# Crystals of three elements: effective hole mass and band gap

The following table collects the calculated effective hole mass and band gap of 17 crystals of three elements. The calculations were carried out in SIESTA at the PBE level. The geometries on which these values rest were obtained by relaxation with LDA.

```
crystal   structure  hole mass (mₑ)  band gap (eV)
Si4SnC5         R3m           0.578          0.335
ZnPbS2          R3m           0.562          0.582
PbSnS2          R3m           0.597          0.742
HgPbS2          R3m           0.656          0.998
Zn5Hg3S8         Pm           0.355          1.117
Ga5As4P         I-4           0.136          1.155
ZnCd6S7       I-4m2           0.336          1.507
MgZnO2         P3m1           1.049          1.821
Si5PbN8          Pm           1.905          1.839
K3NaS2        Fd-3m           2.777          1.945
ZrSi5N8          Pm           1.168          2.645
W2Pb3O9        R-3c           0.845          2.746
HfSi5N8          Pm           1.123          2.962
Ca3W2O9        R-3c           4.481          3.295
Si2GeN4      P2_1/m           1.103          3.858
La2Si3O9     P6_3/m           2.622          4.524
Y2Si3O9    P6_3/mcm           3.443          4.881
```

Crystals with a larger effective hole mass tend to have a larger band gap as well. An exception is K3NaS2 compared with Si2GeN4. Although K3NaS2 has the larger effective hole mass, 2.777 mₑ against 1.103 mₑ, its band gap of 1.945 eV is smaller than the 3.858 eV of Si2GeN4. Averaged over the 5 crystals that contain oxygen, the effective hole mass is 2.488 mₑ, compared with 0.941 mₑ for the others. Calculations with PBE tend to yield band gaps below the measured ones.